The table below lists the surface energy, work function and density of states near the Fermi level of 14 films with (001) faces, calculated with PBE in VASP 6.6.1.

```
crystal,crystal structure,film,surface energy (J/m²),work function (eV),DOS within 0.2 eV of the Fermi level (states/eV per atom)
YSb(001),rock salt,18.6 Å,0.53,4.175,0.12
Hf3CN2(001),I4/mmm,20.7 Å,1.25,2.329,0.23
AlNi(001),P2_13,9.3 Å,1.77,4.355,0.37
TaW2(001),Fmmm,20.4 Å,3.16,4.822,0.56
TiTa2Si4Ge2(001),C222,13.4 Å,2.41,4.203,0.59
WB(001),Cmcm,9.3 Å,3.43,4.515,0.60
Ni2Ge(001),Pnma,7.3 Å,1.54,4.563,0.62
Ti2N(001),I4_1/amd,11.1 Å,1.88,3.537,0.62
InAs(001),rock salt,8.6 Å,0.33,4.688,0.65
Ga2Co(001),P4/mmm,5.7 Å,1.12,4.309,0.76
Ta2VSi6(001),C222,6.5 Å,2.31,4.118,0.93
ZrNi(001),Cmcm,8.1 Å,1.86,3.885,0.97
TiSiGe(001),C2/c,6.5 Å,1.68,3.934,0.98
W(001),bcc,9.5 Å,3.98,4.144,1.00
```

Comparing the work function with the density of states near the Fermi level, there is no clear relation between them for this set of crystals.